A table of crystals of the NiAs type and their elastic constant C33, elastic constant C11 and lattice parameter c

The table below lists the elastic constant C33, elastic constant C11 and lattice parameter c of 10 crystals of the NiAs type. All values were calculated with MACE-MPA-0 in MACE 0.3.16.

| crystal | C33 (GPa) | C11 (GPa) | c (Å) |
|---|---|---|---|
| MoN | 458.6 | 470.78 | 5.76 |
| AlRu | 276.4 | 250.33 | 7.76 |
| NbPt | 273.3 | 166.68 | 5.37 |
| PtSb | 224.3 | 159.85 | 5.55 |
| PtPb | 190.4 | 100.07 | 5.58 |
| PtBi | 188.9 | 127.29 | 5.59 |
| NiSb | 178.1 | 185.60 | 5.17 |
| PdS | 170.7 | 72.78 | 5.58 |
| NbCu | 145.4 | 114.66 | 4.74 |
| TiCu | 143.1 | 97.11 | 4.74 |

Crystals with a higher elastic constant C33 mostly have a higher elastic constant C11 as well. PtSb and NiSb go against this. With 224.3 GPa, PtSb has the higher elastic constant C33 (for NiSb it is 178.1 GPa), but the elastic constant C11 of PtSb, 159.85 GPa, is lower than that of NiSb, 185.60 GPa. Of all the crystals in the table, MoN has the highest elastic constant C33, 458.6 GPa, and TiCu has the lowest, 143.1 GPa.